### Calculated mean nearest-neighbour distance, degree of spin polarisation near the Fermi level and net spin moment per atom of crystals that contain vanadium

For 10 crystals that contain vanadium, the mean nearest-neighbour distance, degree of spin polarisation near the Fermi level and net spin moment per atom were calculated with PBEsol, using VASP 6.6.1, and the results are collected in the following table. The mean atomic mass is not a result of the calculations but follows directly from the chemical formula.

```json
[
  {"crystal": "VSi3 (Pm-3n)", "mean nearest-neighbour distance (Å)": 2.43, "degree of spin polarisation (%)": 55.15, "net moment per atom (μB)": 0.304, "mean atomic mass (u)": 33.80},
  {"crystal": "Sm2VZnO6 (P4/mmm)", "mean nearest-neighbour distance (Å)": 2.02, "degree of spin polarisation (%)": 94.80, "net moment per atom (μB)": 1.102, "mean atomic mass (u)": 51.30},
  {"crystal": "TaNb2VN4 (P4/mmm)", "mean nearest-neighbour distance (Å)": 2.11, "degree of spin polarisation (%)": 10.22, "net moment per atom (μB)": 0.101, "mean atomic mass (u)": 59.22},
  {"crystal": "VAlO3 (R-3)", "mean nearest-neighbour distance (Å)": 1.88, "degree of spin polarisation (%)": 99.66, "net moment per atom (μB)": 0.400, "mean atomic mass (u)": 25.18},
  {"crystal": "Zr2VMo2N5 (R3m)", "mean nearest-neighbour distance (Å)": 2.14, "degree of spin polarisation (%)": 1.90, "net moment per atom (μB)": 0.059, "mean atomic mass (u)": 49.53},
  {"crystal": "SrCaZrVO6 (Pmmm)", "mean nearest-neighbour distance (Å)": 2.10, "degree of spin polarisation (%)": 93.01, "net moment per atom (μB)": 0.099, "mean atomic mass (u)": 36.59},
  {"crystal": "SrMgZrVO6 (F-43m)", "mean nearest-neighbour distance (Å)": 2.08, "degree of spin polarisation (%)": 81.27, "net moment per atom (μB)": 0.097, "mean atomic mass (u)": 35.01},
  {"crystal": "La2VCoSe6 (P4/mmm)", "mean nearest-neighbour distance (Å)": 2.54, "degree of spin polarisation (%)": 68.07, "net moment per atom (μB)": 0.175, "mean atomic mass (u)": 86.15},
  {"crystal": "RbKVF6 (F-43m)", "mean nearest-neighbour distance (Å)": 2.09, "degree of spin polarisation (%)": 100.00, "net moment per atom (μB)": 0.111, "mean atomic mass (u)": 32.17},
  {"crystal": "ZrTi2VN4 (P2/m)", "mean nearest-neighbour distance (Å)": 2.11, "degree of spin polarisation (%)": 1.43, "net moment per atom (μB)": 0.075, "mean atomic mass (u)": 36.74}
]
```

If the crystals are compared pairwise, the one with the higher degree of spin polarisation near the Fermi level mostly has the smaller mean nearest-neighbour distance. The trend does not hold for La2VCoSe6 and ZrTi2VN4: although La2VCoSe6 has the higher degree of spin polarisation near the Fermi level of the two (68.07 % against 1.43 %), its mean nearest-neighbour distance of 2.54 Å is larger than the 2.11 Å of ZrTi2VN4. Likewise, the tendency is not followed by RbKVF6 and Sm2VZnO6. For RbKVF6, a degree of spin polarisation near the Fermi level of 100.00 % is found, against 94.80 % for Sm2VZnO6, while the mean nearest-neighbour distance of RbKVF6 (2.09 Å) is larger than that of Sm2VZnO6 (2.02 Å). Of the crystals listed, RbKVF6 has the highest degree of spin polarisation near the Fermi level (100.00 %), while ZrTi2VN4 has the lowest degree of spin polarisation near the Fermi level (1.43 %). A mean degree of spin polarisation near the Fermi level of 4.52 % is obtained for the 3 crystals that contain nitrogen, and one of 84.57 % for the rest.